Calculated values only: lattice parameter a, elastic constant C11 and elastic constant C44 of 7 crystals of the CsCl type, obtained with UPET at the PET-MAD-S 1.6 level.

| crystal | a (Å) | C11 (GPa) | C44 (GPa) |
|---|---|---|---|
| AlIr | 2.9978 | 332.1 | 133.69 |
| TiOs | 3.0891 | 403.8 | 74.67 |
| MgAu | 3.2786 | 92.2 | 51.61 |
| ZrRh | 3.2990 | 137.4 | 27.43 |
| YAl | 3.6054 | 86.2 | 61.39 |
| YCd | 3.7376 | 89.8 | 44.57 |
| ThBi | 3.9429 | 85.5 | 14.11 |

Crystals with a larger lattice parameter a mostly have a lower elastic constant C44, though not in every case. Compare YAl with MgAu. The lattice parameter a of YAl is 3.6054 Å, that of MgAu 3.2786 Å, and yet the elastic constant C44 of YAl (61.39 GPa) is higher than that of MgAu (51.61 GPa). At 133.69 GPa, the elastic constant C44 of AlIr is the highest in the set, while ThBi sits at the bottom with 14.11 GPa.